**Table of calculated change in volume per atom and distance to the site's neighbours for nickel-doped crystals that contain rhodium**

The following table summarizes the change in volume per atom and distance to the site's neighbours calculated for 11 nickel-doped crystals that contain rhodium, where every calculation used MACE-MPA-0 in MACE.

| crystal | crystal structure | defect | change in volume (%) | mean distance to neighbours (Å) |
|---|---|---|---|---|
| Al6CoRh2Ru3 | Cmmm | Ni-doped, cell of 48 atoms | 0.15 | 2.617 |
| Rh3Se8 | R-3 | Ni-doped, cell of 33 atoms | -0.51 | 2.490 |
| Al4RhRu3 | Im-3m | Ni-doped, cell of 32 atoms | -0.53 | 2.601 |
| Rh | fcc | Ni-doped, cell of 27 atoms | -0.58 | 2.696 |
| Rh3W | P6_3/mmc | Ni-doped, cell of 24 atoms | -0.72 | 2.702 |
| Al2CoRh | P4/mmm | Ni-doped, cell of 32 atoms | -0.74 | 2.507 |
| Al2Rh | antifluorite | Ni-doped, cell of 24 atoms | -0.90 | 2.482 |
| CaRh2 | cubic Laves | Ni-doped, cell of 24 atoms | -0.91 | 2.632 |
| Zr2Rh | I4/mcm | Ni-doped, cell of 24 atoms | -0.95 | 2.780 |
| Al4RhIr | I4/mmm | Ni-doped, cell of 24 atoms | -0.98 | 2.563 |
| Al5Rh2 | P6_3/mmc | Ni-doped, cell of 28 atoms | -1.29 | 2.461 |

Among the crystals in the table, Ni-doped Al6CoRh2Ru3 has the largest change in volume per atom (0.15 %), whereas Ni-doped Al5Rh2 has the smallest (-1.29 %). No systematic connection between the distance to the site's neighbours and the change in volume per atom is apparent in these data.